**Crystals of two elements: c-axis product of resistivity and mean free path and bulk modulus**

We calculated the c-axis product of resistivity and mean free path and bulk modulus of 11 crystals of two elements. The method was r2SCAN, and the program was the unnamed code.

<table>
<tr><th>crystal</th><th>structure</th><th>c-axis product of resistivity and mean free path (×10⁻¹⁶ Ω m²)</th><th>bulk modulus (GPa)</th></tr>
<tr><td>ZnPt</td><td>P4/mmm</td><td>8.1</td><td>197.56</td></tr>
<tr><td>AuRu</td><td>WC type</td><td>4.5</td><td>229.38</td></tr>
<tr><td>Nb2Mo3</td><td>R-3m</td><td>9.0</td><td>231.65</td></tr>
<tr><td>TaGe</td><td>P6_3/mmc</td><td>8.1</td><td>124.74</td></tr>
<tr><td>WN</td><td>WC type</td><td>5.0</td><td>400.77</td></tr>
<tr><td>LuB2</td><td>P6/mmm</td><td>12.3</td><td>182.49</td></tr>
<tr><td>ZrN</td><td>NiAs type</td><td>7.3</td><td>258.90</td></tr>
<tr><td>TiH2</td><td>I4/mmm</td><td>14.7</td><td>148.69</td></tr>
<tr><td>AuPt</td><td>R-3m</td><td>10.8</td><td>209.84</td></tr>
<tr><td>MoN</td><td>WC type</td><td>4.6</td><td>370.10</td></tr>
<tr><td>AlRh</td><td>P3m1</td><td>20.8</td><td>159.41</td></tr>
</table>

The c-axis product of resistivity and mean free path of AlRh is the largest in this set, at 20.8 ×10⁻¹⁶ Ω m². At the other end, AuRu has a c-axis product of resistivity and mean free path of 4.5 ×10⁻¹⁶ Ω m². Crystals with a larger c-axis product of resistivity and mean free path tend to have a lower bulk modulus. The trend is not strict. An example against the trend is LuB2. Its c-axis product of resistivity and mean free path of 12.3 ×10⁻¹⁶ Ω m² exceeds the 8.1 ×10⁻¹⁶ Ω m² of TaGe. Its bulk modulus of 182.49 GPa is nonetheless higher than that of TaGe, which is 124.74 GPa. Averaged over the 3 crystals that contain nitrogen, the c-axis product of resistivity and mean free path is 5.6 ×10⁻¹⁶ Ω m². Averaged over the rest, it is 11.0 ×10⁻¹⁶ Ω m².